The table lists the density and mean nearest-neighbour distance of 10 crystals of space group Cm, calculated with optB88-vdW in CP2K. The mean atomic mass requires no calculation beyond the formula.

```
crystal     mean atomic mass (u)  density (g/cm³)  mean nearest-neighbour distance (Å)
ZrSiGeN4                      35             5.14                                1.848
Si4Ge2SnC3                    41             4.37                                2.029
Ga5SbAsPN2                    60             5.31                                2.170
NbWS4                         67             5.96                                2.435
Zr4TeSe2S5                    68             4.50                                2.618
NbMoSe2S2                     68             5.57                                2.494
ZrHf2Se2S4                    82             5.74                                2.579
Sb3AsSeS2                     83             4.66                                2.464
Au3AsSeS2                    116             8.23                                2.389
Ge2Bi2Te5                    133             6.38                                2.907
```

Ge2Bi2Te5 has the largest mean nearest-neighbour distance in the table (2.907 Å), and ZrSiGeN4 has the smallest mean nearest-neighbour distance (1.848 Å). A higher mean atomic mass mostly goes with a larger mean nearest-neighbour distance in this table. One case against the trend: for Au3AsSeS2 the mean atomic mass is 116 u and the mean nearest-neighbour distance is 2.389 Å, for Zr4TeSe2S5 the mean atomic mass is 68 u and the mean nearest-neighbour distance is 2.618 Å. The higher mean atomic mass here comes with the smaller mean nearest-neighbour distance.